For 11 crystals that contain lead, the band gap, density, formation energy and mean nearest-neighbour distance were calculated in VASP at the SCAN+rVV10 level and are listed in the table.

| crystal | structure | band gap (eV) | density (g/cm³) | formation energy (eV/atom) | mean nearest-neighbour distance (Å) |
|---|---|---|---|---|---|
| AlPbP | P3m1 | 0.0 | 5.785 | -0.257 | 2.4834 |
| CoSnPb | Ima2 | 0.0 | 11.249 | 0.232 | 2.7165 |
| CoPb2 | I4/mcm | 0.0 | 13.039 | 0.373 | 2.8115 |
| PbO2 | rutile | 0.0 | 9.448 | -0.968 | 2.1569 |
| SrPbO2 | Pmc2_1 | 1.5 | 7.771 | -2.142 | 2.3891 |
| PbSe | CsCl type | 0.0 | 9.086 | -0.311 | 3.2386 |
| CdSnPb2Se4 | R3m | 0.5 | 7.453 | -0.512 | 2.9539 |
| PbO | Pbcm | 2.2 | 9.775 | -1.211 | 2.2360 |
| Si3Ge3PbC | P3m1 | 0.0 | 5.336 | 0.327 | 2.2473 |
| PbS | rock salt | 0.5 | 7.616 | -0.624 | 2.9657 |
| PbSe2 | Pbcn | 0.2 | 6.607 | -0.260 | 2.6099 |

Across the table the formation energy ranges from -2.142 eV/atom for SrPbO2 to 0.373 eV/atom for CoPb2. Sorting by band gap roughly reverses the order by formation energy: a larger band gap mostly goes with a lower formation energy. An exception appears with PbSe2, whose band gap of 0.2 eV exceeds that of PbO2 (0.0 eV). Its formation energy, -0.260 eV/atom, is nevertheless higher than that of PbO2, -0.968 eV/atom. The mean formation energy is -1.440 eV/atom for the 3 crystals that contain oxygen and -0.129 eV/atom for all others.